Below are 14 crystals that contain caesium with their band gaps. The values were calculated with PBEsol, using Quantum ESPRESSO 7.5. These values rest on structures relaxed with PBE. The mean atomic masses are taken from the formulas and were not calculated.

\begin{tabular}{lrrr}
\hline
crystal & structure & band gap (eV) & mean atomic mass (u) \\
\hline
Cs3PtO2 & P4\_2/mnm & 0.000 & 104.3 \\
Cs2AuPtO6 & Fm-3m & 0.000 & 75.4 \\
Cs2AuF4 & I4/mmm & 0.000 & 77.0 \\
CsInCl3 & P6\_3/mmc & 0.000 & 70.8 \\
CsRb & CsCl type & 0.000 & 109.2 \\
CsFeTe2 & C2/c & 0.308 & 111.0 \\
CsReSe4 & I4\_1/amd & 0.549 & 105.8 \\
CsKPdBr4 & Pmmm & 1.259 & 85.4 \\
Cs2PdC2 & P-3m1 & 1.688 & 79.3 \\
CsH & CsCl type & 2.403 & 67.0 \\
CsI & CsCl type & 3.522 & 129.9 \\
CsLi2I3 & Immm & 3.530 & 87.9 \\
Cs2Rb2BrCl3 & P4mm & 4.399 & 77.9 \\
Cs3RbCl4 & Cmmm & 4.748 & 78.2 \\
\hline
\end{tabular}

For this set, the mean atomic mass and the band gap appear unrelated. The 3 crystals that contain chlorine have a mean band gap of 3.049 eV. For the others the mean is 1.205 eV. Close in mean atomic mass (79.3 u for Cs2PdC2, 77.9 u for Cs2Rb2BrCl3), the two differ clearly in band gap: 1.688 eV and 4.399 eV.